The table below lists the band gap, density and mean nearest-neighbour distance of 14 crystals that contain nitrogen, as calculated with vdW-DF2 in SIESTA. The mean atomic mass is not a result of the calculations. It follows directly from the chemical formula.

\begin{tabular}{lrrrr}
\hline
crystal & band gap (eV) & mean atomic mass (u) & density (g/cm³) & mean nearest-neighbour distance (Å) \\
\hline
TaWN2 (Pmm2) & 0.00 & 98.20 & 14.431 & 2.26 \\
Hf2CN (R-3m) & 0.00 & 95.75 & 12.408 & 2.33 \\
Ti2CN (R-3m) & 0.00 & 30.44 & 4.804 & 2.19 \\
GaAlN2 (P3m1) & 2.37 & 31.18 & 4.352 & 1.96 \\
KCuMoN2 (P-4m2) & 0.00 & 45.32 & 4.239 & 2.26 \\
ScN (rock salt) & 0.16 & 29.48 & 4.035 & 2.30 \\
Sc2AlN3 (Immm) & 0.70 & 26.49 & 3.937 & 2.18 \\
Sc3Al2N5 (I4/mmm) & 0.52 & 25.89 & 3.888 & 2.16 \\
ScAlN2 (P4/mmm) & 0.93 & 24.99 & 3.846 & 2.21 \\
ScAlN2 (P3m1) & 3.08 & 24.99 & 3.147 & 1.99 \\
Ca2NCl (R-3m) & 2.51 & 32.40 & 2.680 & 2.61 \\
MgCN2 (R-3m) & 3.55 & 16.08 & 2.311 & 1.51 \\
B2PN (P-6m2) & 0.76 & 16.65 & 1.982 & 1.72 \\
Li8PH2N (I-4) & 1.75 & 8.54 & 1.138 & 1.98 \\
\hline
\end{tabular}

The density is highest for TaWN2, at 14.431 g/cm³, and lowest for Li8PH2N, at 1.138 g/cm³. A tendency can be seen in the table: a higher density mostly comes with a higher mean atomic mass. An exception is Sc2AlN3. Its density of 3.937 g/cm³ exceeds the 2.680 g/cm³ of Ca2NCl, but its mean atomic mass, 26.49 u, is lower than that of Ca2NCl, 32.40 u. The lower density of Ca2NCl despite its heavier atoms is explained by its larger volume per atom, 20.079 Å³ compared with 11.171 Å³ for Sc2AlN3.